What the table holds is the electron affinity and minimum direct gap of 14 films with (11-20) faces, and every value comes from an HSE06 calculation run in VASP 6.6.1. Just so it's clear where the structures come from, they had been relaxed with PBE beforehand, not with the method used for these values.

| crystal | crystal structure | film | electron affinity (eV) | minimum direct gap (eV) |
|---|---|---|---|---|
| Mg4TeSe3(11-20) | R3m | 8.7 Å | 3.2 | 3.15 |
| CuAgCl2(11-20) | P3m1 | 3.9 Å | 3.3 | 2.98 |
| MgZnO2(11-20) | R-3m | 6.1 Å | 3.4 | 2.51 |
| GaAlAs2(11-20) | R3m | 4.1 Å | 3.4 | 2.58 |
| GaInP2(11-20) | P3m1 | 8.1 Å | 3.5 | 2.43 |
| Cd2TeSe(11-20) | P3m1 | 6.8 Å | 3.7 | 2.43 |
| InSb(11-20) | wurtzite | 11.7 Å | 3.8 | 1.22 |
| Ge2SnTe2Se(11-20) | P3m1 | 8.5 Å | 4.0 | 1.23 |
| Al4GaP5(11-20) | R3m | 7.8 Å | 4.1 | 2.34 |
| Al2PN(11-20) | P3m1 | 15.7 Å | 4.1 | 1.32 |
| GeSnTeSe(11-20) | R3m | 19.1 Å | 4.1 | 0.81 |
| Pb4SeS3(11-20) | R-3m | 10.7 Å | 4.1 | 0.71 |
| AlGa2B2P5(11-20) | R3m | 7.2 Å | 4.1 | 1.86 |
| AlGa2SbAs2(11-20) | P3m1 | 6.3 Å | 4.5 | 1.02 |

On the whole, minimum direct gap and electron affinity pull in opposite directions, in the sense that crystals whose minimum direct gap is larger mostly have a smaller electron affinity. One exception is Al4GaP5(11-20) against InSb(11-20): Al4GaP5(11-20) has the larger minimum direct gap (2.34 eV against 1.22 eV), yet its electron affinity is larger, 4.1 eV against 3.8 eV. On average, the 5 crystals that contain aluminium come to an electron affinity of 4.0 eV, while the remaining crystals average 3.7 eV. Nothing in the table has an electron affinity above that of AlGa2SbAs2(11-20), 4.5 eV, or below that of Mg4TeSe3(11-20), 3.2 eV.